This table holds calculated work function and density of states near the Fermi level for 11 films with (001) faces. The method is optB88-vdW, and the program is CP2K. Structure relaxation was done separately, with r2SCAN.

| crystal | crystal structure | film | work function (eV) | DOS within 0.2 eV of the Fermi level (states/eV per atom) |
|---|---|---|---|---|
| PdAs2(001) | Pa-3 | 12.0 Å | 5.1 | 0.32 |
| PtGe(001) | Pnma | 12.1 Å | 4.8 | 0.35 |
| BaPt4Si4(001) | I4/m | 9.2 Å | 4.2 | 0.37 |
| NbC(001) | rock salt | 6.7 Å | 4.0 | 0.40 |
| AuSn4(001) | Ccce | 9.8 Å | 4.4 | 0.42 |
| HfMo2Si6(001) | C222 | 6.5 Å | 4.5 | 0.54 |
| RhSn(001) | P2_13 | 7.7 Å | 4.7 | 0.62 |
| TiNbN2(001) | I4_1/amd | 4.3 Å | 3.3 | 0.71 |
| Nb2Mo3(001) | C2/m | 13.7 Å | 4.0 | 0.82 |
| RhRu2(001) | C2/m | 18.4 Å | 5.3 | 1.11 |
| Rh(001) | fcc | 9.4 Å | 5.4 | 1.53 |

Sorting by density of states near the Fermi level does not bring the work function into any clear order.